Below you will find 8 point defects in crystals that contain germanium. Their change in volume per atom and density of states near the Fermi level were calculated with r2SCAN, and VASP 6.6.1 was the program used.

```
crystal,crystal structure,defect,change in volume (%),DOS within 0.4 eV of the Fermi level (states/eV per atom)
Ge5Sn,I-4m2,"In-doped, cell of 30 atoms",-0.1,0.127
SiGeSn,P3m1,25% Ga,-3.7,0.174
Ge3Sn,P3m1,25% P,-3.5,0.212
PdPtSiGe,Pm,25% Ga,-0.7,0.241
Hf4Co7Ge6,Im-3m,7.14% Ni,0.4,0.512
Hf3Ge2,P4/mbm,16.7% Zr,0.7,0.588
PdIrGe,P4/nmm,"Pb-doped, cell of 24 atoms",2.5,0.638
Ni3Ge,Cu3Au type,12.5% Ga,0.0,0.721
```

The largest change in volume per atom belongs to Pb-doped PdIrGe, at 2.5 %. At the other end sits SiGeSn with 25% Ga, whose change in volume per atom of -3.7 % is the smallest in the table. As a general pattern, the density of states near the Fermi level tends to be higher where the change in volume per atom is larger. Some crystals may not follow it. Looking closely, In-doped Ge5Sn and Ge3Sn with 25% P do not fit the pattern. The change in volume per atom is -0.1 % for In-doped Ge5Sn and -3.5 % for Ge3Sn with 25% P, while the density of states near the Fermi level is 0.127 states/eV per atom for In-doped Ge5Sn and 0.212 states/eV per atom for Ge3Sn with 25% P, so the density of states near the Fermi level of In-doped Ge5Sn is lower. Likewise, comparing Hf3Ge2 with 16.7% Zr and Ni3Ge with 12.5% Ga shows that the tendency does not always hold. The change in volume per atom is larger for Hf3Ge2 with 16.7% Zr (0.7 %) than for Ni3Ge with 12.5% Ga (0.0 %), but the density of states near the Fermi level is lower for Hf3Ge2 with 16.7% Zr (0.588 states/eV per atom) than for Ni3Ge with 12.5% Ga (0.721 states/eV per atom). Splitting the table into two groups helps. Those that contain tin, 3 crystals in all, average -2.4 % in change in volume per atom, compared with 0.6 % for the rest.